## Computed density of states near the Fermi level, mean nearest-neighbour distance and density for crystals of two elements

The table lists the density of states near the Fermi level, mean nearest-neighbour distance and density of 18 crystals of two elements, calculated with LDA in SIESTA. Mean atomic masses follow directly from the formulas and are not calculation results.

| crystal | DOS within 0.2 eV of the Fermi level (states/eV per atom) | mean atomic mass (u) | mean nearest-neighbour distance (Å) | density (g/cm³) |
|---|---|---|---|---|
| HfF2 (I4/mmm) | 0.5 | 72.2 | 2.259 | 10.315 |
| TaRu (CsCl type) | 1.4 | 141.0 | 2.700 | 15.449 |
| TiC (P6_3/mmc) | 0.1 | 29.9 | 2.055 | 4.283 |
| ZrAg (R-3m) | 1.0 | 99.5 | 2.932 | 8.894 |
| Cu3Pd (P6_3/mmc) | 0.3 | 74.3 | 2.515 | 10.531 |
| V3S2 (R32) | 1.1 | 43.4 | 2.252 | 5.303 |
| FeNi3 (Cu3Au type) | 0.8 | 58.0 | 2.437 | 9.404 |
| MnSi (NiAs type) | 0.9 | 41.5 | 2.342 | 6.268 |
| CuPt2 (CdI2 type) | 1.0 | 151.2 | 2.593 | 18.479 |
| RuSe2 (CdI2 type) | 1.2 | 86.3 | 2.477 | 7.665 |
| SnC (R-3m) | 0.1 | 65.4 | 1.876 | 6.660 |
| Ta3Pd (Pm-3n) | 1.0 | 162.3 | 2.620 | 16.353 |
| PdRh2 (Immm) | 1.7 | 104.1 | 2.656 | 12.745 |
| WN (rock salt) | 0.6 | 98.9 | 2.149 | 16.548 |
| TiPt (CsCl type) | 1.3 | 121.5 | 2.697 | 13.363 |
| Si3C (P3m1) | 0.2 | 24.1 | 2.013 | 2.791 |
| GePb (wurtzite) | 0.2 | 139.9 | 2.722 | 7.454 |
| PtGe (NiAs type) | 0.4 | 133.9 | 2.573 | 13.241 |

Across the table, a higher mean atomic mass and a larger mean nearest-neighbour distance generally occur together. Exceptions exist. One is CuPt2, whose mean atomic mass of 151.2 u is higher than the 99.5 u of ZrAg, while its mean nearest-neighbour distance of 2.593 Å is smaller than the 2.932 Å of ZrAg. The same kind of exception is seen for WN relative to FeNi3. The mean atomic mass of WN is higher at 98.9 u versus 58.0 u, yet its mean nearest-neighbour distance of 2.149 Å is smaller than the 2.437 Å found for FeNi3. For ZrAg and WN, the mean atomic mass is almost the same, 99.5 u and 98.9 u, whereas the mean nearest-neighbour distance is clearly different, 2.932 Å and 2.149 Å.